Here we collect formation energy, elastic constant C13 and Young's modulus of 13 crystals that contain silicon, each value calculated with MACE-MPA-0+D3(BJ) using MACE 0.3.16.

| crystal | structure | formation energy (eV/atom) | C13 (GPa) | Young's modulus (GPa) |
|---|---|---|---|---|
| ScSiSe3 | R-3 | −1.1080 | 13 | 58 |
| Zr3Si3N8 | R3 | −1.1703 | 86 | 182 |
| ZnSiN2 | R3m | −0.6362 | 88 | 230 |
| Hf2SiGeO8 | I-4 | −3.1195 | 147 | 267 |
| LuTaSi2O8 | I-4 | −3.1836 | 146 | 279 |
| Cr2SiGeTe6 | R3 | −0.1824 | 13 | 44 |
| ZrHfSiGeO8 | I-4m2 | −3.0804 | 144 | 231 |
| Si7SnC8 | P3m1 | −0.1294 | 79 | 350 |
| CuSiPS | R3m | −0.3762 | 74 | 74 |
| YSiTe3 | P-31m | −0.7449 | 4 | 32 |
| SiSn3Se8 | P-3m1 | −0.3659 | 9 | 42 |
| Mg2SiGeO6 | R3 | −2.6804 | 78 | 282 |
| SiGeSn2O8 | I-4 | −2.0591 | 145 | 161 |

Among these crystals, Si7SnC8 shows the highest Young's modulus (350 GPa), while YSiTe3 shows the lowest (32 GPa). The Young's modulus and the elastic constant C13 tend to rise together here: a higher Young's modulus usually comes with a higher elastic constant C13. Not every pair follows the pattern. For Mg2SiGeO6 and SiGeSn2O8, the Young's moduli are 282 GPa and 161 GPa, so Mg2SiGeO6 has the higher Young's modulus, yet the elastic constants C13 are 78 GPa and 145 GPa, and the elastic constant C13 of Mg2SiGeO6 is the lower one. Among these crystals, 5 contain oxygen. Their Young's modulus averages 244 GPa, while the rest average 126 GPa. LuTaSi2O8 and Mg2SiGeO6 have nearly the same Young's modulus (279 GPa and 282 GPa), but their elastic constant C13 differs clearly: 146 GPa against 78 GPa.

Whether each of these crystals can actually be made does not follow from the calculations, and some are known only on paper.